### Calculated change in volume per atom, density of states near the Fermi level and distance to the site's neighbours for point defects in crystals that contain aluminium

Here are the change in volume per atom, density of states near the Fermi level and distance to the site's neighbours for 13 point defects in crystals that contain aluminium. All values were calculated with HSE06, using the unnamed plane-wave code.

```
crystal      crystal structure                      defect  change in volume (%)  DOS within 0.4 eV of the Fermi level (states/eV per atom)  mean distance to neighbours (Å)
Ti2AlN                P6_3/mmc                    2.78% Pb                  1.34                                                      0.315                            2.651
Al2Cu                   I4/mcm                     6.25% V                  0.61                                                      0.315                            2.558
Nb2AlC                P6_3/mmc                    5.56% Sn                  0.49                                                      0.289                            3.025
AlPt                     P2_13  Ag-doped, cell of 32 atoms                  0.71                                                      0.087                            2.685
AlNi                 CsCl type  Hf-doped, cell of 32 atoms                  4.61                                                      0.379                            2.705
TaAlCo2                Heusler  Sn-doped, cell of 32 atoms                  1.48                                                      0.152                            2.630
AlAs                 NiAs type  Zn-doped, cell of 36 atoms                  0.25                                                      0.206                            2.652
La2MgZn3Al4              P-4m2  Ga-doped, cell of 30 atoms                 -0.05                                                      0.273                            2.611
Al                      I4/mmm                    1.56% Ir                 -1.03                                                      0.326                            2.763
Al2Pt             antifluorite  Ir-doped, cell of 24 atoms                 -0.31                                                      0.345                            2.523
Al3Ni2                   P-3m1  Fe-doped, cell of 45 atoms                 -0.02                                                      0.246                            2.501
AlCo2Si2                 P-3m1  Mn-doped, cell of 30 atoms                  0.57                                                      0.295                            2.447
TaAl3                   I4/mmm  Sc-doped, cell of 36 atoms                  1.17                                                      0.165                            2.848
```

Of all the crystals here, Hf-doped AlNi has the highest density of states near the Fermi level (0.379 states/eV per atom), while Ag-doped AlPt has the lowest (0.087 states/eV per atom). In this table, the change in volume per atom and the density of states near the Fermi level are not related in any clear way.